### Films with (110) faces: ionisation energy, band gap and electron affinity

This section collects ionisation energy, band gap and electron affinity for 7 films with (110) faces. The values are results of PBE calculations carried out with SIESTA. The geometries were taken from an earlier relaxation with LDA.

| crystal | crystal structure | film | ionisation energy (eV) | band gap (eV) | electron affinity (eV) |
|---|---|---|---|---|---|
| Sb4Te5Se(110) | C2/m | 14.2 Å | 4.619 | 0.20 | 4.41 |
| SiO2(110) | I-4 | 12.3 Å | 7.848 | 3.99 | 3.86 |
| ScInN2(110) | P4/mmm | 4.5 Å | 3.612 | 0.18 | 3.43 |
| ZnTe(110) | zinc blende | 10.6 Å | 5.017 | 2.23 | 2.79 |
| SiC(110) | zinc blende | 4.6 Å, H-capped | 5.275 | 2.71 | 2.56 |
| LuYN2(110) | P4/mmm | 4.7 Å | 2.439 | 0.36 | 2.08 |
| Cs2NaScF6(110) | Fm-3m | 9.1 Å | 7.412 | 6.29 | 1.13 |

Of all entries, ScInN2(110) shows the smallest band gap, 0.18 eV, and Cs2NaScF6(110) the largest, 6.29 eV. The ionisation energy and the band gap tend to rise together: a higher ionisation energy usually comes with a larger band gap. Against this trend, Sb4Te5Se(110) has a higher ionisation energy than LuYN2(110) (4.619 eV versus 2.439 eV), and still the band gap of Sb4Te5Se(110) is smaller: 0.20 eV against 0.36 eV.